# Crystals that contain nickel: shear modulus and minimum optical phonon frequency

For 12 crystals that contain nickel, the shear modulus and minimum optical phonon frequency were calculated with PET-OMat-S, using UPET, and the results are collected in the following table.

| crystal | shear modulus (GPa) | min. optical phonon at Γ (cm⁻¹) |
|---|---|---|
| Li3NiC4 (Immm) | 48.4 | 203.34 |
| CoNi2Pd (I-4m2) | 80.4 | 156.02 |
| Al2Ni3Cu3 (P-4m2) | 62.3 | 145.28 |
| Co2NiRu3 (Cmmm) | 124.6 | 131.93 |
| Fe2NiPt (C2/m) | 77.5 | 115.31 |
| MnCoNi3Pd3 (P4mm) | 72.8 | 110.59 |
| NiPd2Sn (P4/mmm) | 58.1 | 104.13 |
| TiCoNi2Si2 (Pmc2_1) | 49.8 | 100.64 |
| Fe2CoNi (Imm2) | 43.2 | 90.74 |
| MnNi3Pt2 (P4/mmm) | 75.1 | 67.60 |
| Ni7IrSi8 (Cm) | 69.6 | 56.49 |
| NiIr11 (P-6m2) | 120.6 | 23.58 |

Of the crystals listed, Co2NiRu3 has the highest shear modulus, 124.6 GPa, and Fe2CoNi the lowest, 43.2 GPa. Knowing the minimum optical phonon frequency of a crystal in this table does not allow a reliable estimate of its shear modulus.